# Density, density of states near the Fermi level and mean nearest-neighbour distance across a set of crystals that contain tantalum

Using VASP 6.6.1 at the r2SCAN level, we computed the density, density of states near the Fermi level and mean nearest-neighbour distance of 17 crystals that contain tantalum. The table collects these results.

```
crystal            structure  density (g/cm³)  DOS within 0.2 eV of the Fermi level (states/eV per atom)  mean nearest-neighbour distance (Å)
Ti2Ta                   Cmcm             8.69                                                        1.2                                 2.78
MgTaO3      cubic perovskite             6.70                                                        0.3                                 2.15
Hf2TaN                  Cmmm            14.20                                                        0.4                                 2.19
TiTaNb2Co4              Amm2             9.92                                                        0.8                                 2.54
ZrTa3Si4                Pmmm             9.52                                                        0.3                                 2.62
ZrTaInC                P-6m2             9.88                                                        0.3                                 2.44
TaW3                    Ama2            18.24                                                        0.6                                 2.62
TiTaCo3Ru3             P-4m2            11.38                                                        1.1                                 2.62
HfTaNbN3                Amm2            12.28                                                        0.4                                 2.24
TiTaMo2Si4              Pmm2             7.33                                                        0.4                                 2.55
Ta2W3                   Fmmm            18.21                                                        0.6                                 2.75
TaAl6W                P4/mmm             7.17                                                        0.4                                 2.70
SrTaO3                I4/mcm             8.00                                                        0.2                                 2.17
TaVRu2                P4/mmm            12.35                                                        0.9                                 2.62
Ta4N                   Pm-3m            15.65                                                        0.6                                 2.32
BaTa2PbO6             P4/mmm             9.83                                                        0.3                                 2.21
TaMoN                 P4/nmm            13.00                                                        0.3                                 2.20
```

The mean nearest-neighbour distance ranges from 2.15 Å for MgTaO3 to 2.78 Å for Ti2Ta. In most cases, the crystal with the higher density of states near the Fermi level also has the larger mean nearest-neighbour distance. Compare TiTaNb2Co4 with TaAl6W. Although TiTaNb2Co4 has the higher density of states near the Fermi level of the two (0.8 states/eV per atom against 0.4 states/eV per atom), its mean nearest-neighbour distance of 2.54 Å is smaller than the 2.70 Å of TaAl6W.